This table gives 12 point defects in crystals that contain oxygen and their maximum atomic spin moment and gap between filled and empty levels. All values come from r2SCAN+D3(BJ) calculations run in the unnamed plane-wave code. The geometries come from an earlier relaxation with PBE.

| crystal | crystal structure | defect | max. spin moment of an atom (μB) | gap between filled and empty levels (eV) |
|---|---|---|---|---|
| Si2GeO6 | C2 | Ge vacancy, cell of 35 atoms | 0.691 | 1.5 |
| Y2Si2O7 | C2/m | Si vacancy, cell of 32 atoms | 0.924 | 1.4 |
| HfGeO4 | I4_1/a | Ge vacancy, cell of 23 atoms | 0.729 | 1.1 |
| Mg2As2O7 | C2/m | Si-doped, cell of 33 atoms | 0.361 | 0.6 |
| VS2O8 | R3 | Li interstitial, cell of 34 atoms | 1.291 | 0.1 |
| HfSiO4 | I4_1/amd | Hf vacancy, cell of 35 atoms | 0.420 | 0.0 |
| La2O3 | P-3m1 | As-doped, cell of 30 atoms | 0.417 | 0.0 |
| Sc2TaNbO8 | P2 | Cu interstitial, cell of 25 atoms | 0.194 | 0.0 |
| KBa4Sb3O | Fmmm | La-doped, cell of 36 atoms | 0.070 | 0.0 |
| Ba2TiSnO6 | Pmm2 | F-doped, cell of 40 atoms | 0.223 | 0.0 |
| TiZnO3 | Pna2_1 | Al-doped, cell of 40 atoms | 0.182 | 0.0 |
| Sr2TiSnO6 | I4/m | Sr vacancy, cell of 29 atoms | 0.155 | 0.0 |

- The gap between filled and empty levels and the maximum atomic spin moment tend to rise together. A larger gap between filled and empty levels usually goes with a larger maximum atomic spin moment.
- Compare the Ge vacancy in Si2GeO6 and the Li interstitial in VS2O8. The gap between filled and empty levels is 1.5 eV for the Ge vacancy in Si2GeO6 and 0.1 eV for the Li interstitial in VS2O8. The maximum atomic spin moment is 0.691 μB for the Ge vacancy in Si2GeO6 and 1.291 μB for the Li interstitial in VS2O8. So the Ge vacancy in Si2GeO6 has the larger gap between filled and empty levels but the smaller maximum atomic spin moment.
- The Li interstitial in VS2O8 has the largest maximum atomic spin moment in the table (1.291 μB). The smallest belongs to La-doped KBa4Sb3O (0.070 μB).